Calculated maximum gap near the Fermi level and change in volume per atom for point defects in crystals that contain sulfur

I calculated the maximum gap near the Fermi level and change in volume per atom of 15 point defects in crystals that contain sulfur with r2SCAN+D3(BJ). The program used was VASP. The results are collected in the table.

| crystal | crystal structure | defect | max. gap near the Fermi level (eV) | change in volume (%) |
|---|---|---|---|---|
| Sn4Se5S3 | Pm | As-doped, cell of 24 atoms | 0.419 | -2.0 |
| SnS2 | R-3m | Ir-doped, cell of 36 atoms | 1.190 | -1.8 |
| HgS | P3_221 | 16.7% Cd | 1.619 | -1.7 |
| Ga2In2Te3S | P3m1 | 25% Mg | 0.399 | -1.6 |
| W2Mo2Se7S | Pm | As-doped, cell of 24 atoms | 0.700 | -0.9 |
| GeS2 | P4_2/nmc | Zn-doped, cell of 24 atoms | 1.493 | -0.7 |
| WS2 | P6_3/mmc | C-doped, cell of 24 atoms | 0.217 | -0.5 |
| BiSBr | Pnma | Pb-doped, cell of 24 atoms | 2.182 | -0.4 |
| WSeS | P3m1 | As-doped, cell of 36 atoms | 0.620 | -0.2 |
| WMoSe2S2 | P3m1 | Br-doped, cell of 36 atoms | 0.452 | 0.8 |
| Bi2S3 | R-3m | 8.33% Sb | 0.536 | 0.8 |
| NbS3 | P-1 | 25% Zr | 0.215 | 2.0 |
| W4SeS7 | P3m1 | Bi-doped, cell of 36 atoms | 0.719 | 2.2 |
| CuBiSCl2 | Cmcm | 25% Zn | 0.715 | 3.7 |
| SnSeS | Pm | 12.5% I | 0.819 | 4.3 |

In this table, the maximum gap near the Fermi level and the change in volume per atom are not clearly related.